## Calculated elastic constant C44, elastic constant C11, density and shear modulus of crystals that contain scandium

The table below gives calculated elastic constant C44, elastic constant C11, density and shear modulus for 17 crystals that contain scandium, obtained with PET-OMat-S as implemented in UPET 0.3.1.

```
crystal,C44 (GPa),C11 (GPa),density (g/cm³),shear modulus (GPa)
Y3Sc3AlN7 (R3m),116,327,5.02,113.5
ScInN2 (P4/nmm),124,348,6.34,108.3
YScInN3 (P3m1),76,316,6.15,91.8
Sc6Al2CN (Fm-3m),83,217,3.26,84.9
Sc2FeNiO6 (R3),54,247,4.54,54.4
ScCo (CsCl type),56,185,5.67,53.9
Sc6Cr2CN (Fm-3m),50,171,3.69,50.4
ScTaMn4 (P-6m2),45,234,9.18,45.3
Sc4Te (P-42_1c),29,99,4.09,31.0
ScBBi2O6 (R3),19,178,6.55,29.9
MgScBiSb (P4/nmm),20,79,6.56,22.5
ErScGaAu (F-43m),24,105,9.35,21.0
ScAlP2 (P3m1),9,92,2.36,15.0
Rb2KScF6 (Fm-3m),8,70,3.17,13.9
ScAlAs2 (P3m1),7,80,3.52,12.9
ScTlAg2S4 (I-4),14,58,4.85,9.5
Sc2AgAsSe2 (I-4m2),8,63,4.21,6.2
```

The highest shear modulus in the table belongs to Y3Sc3AlN7 (113.5 GPa), and the lowest to Sc2AgAsSe2 (6.2 GPa). As a rule, though not without exception, a higher elastic constant C44 is accompanied by a higher shear modulus in this set.

ErScGaAu and ScBBi2O6 go against this tendency. The elastic constant C44 of ErScGaAu is higher (24 GPa compared with 19 GPa), but its shear modulus, at 21.0 GPa, is lower than the 29.9 GPa of ScBBi2O6. Taking only the 5 crystals that contain nitrogen, the mean shear modulus comes to 89.8 GPa. The other crystals give a mean of 26.3 GPa.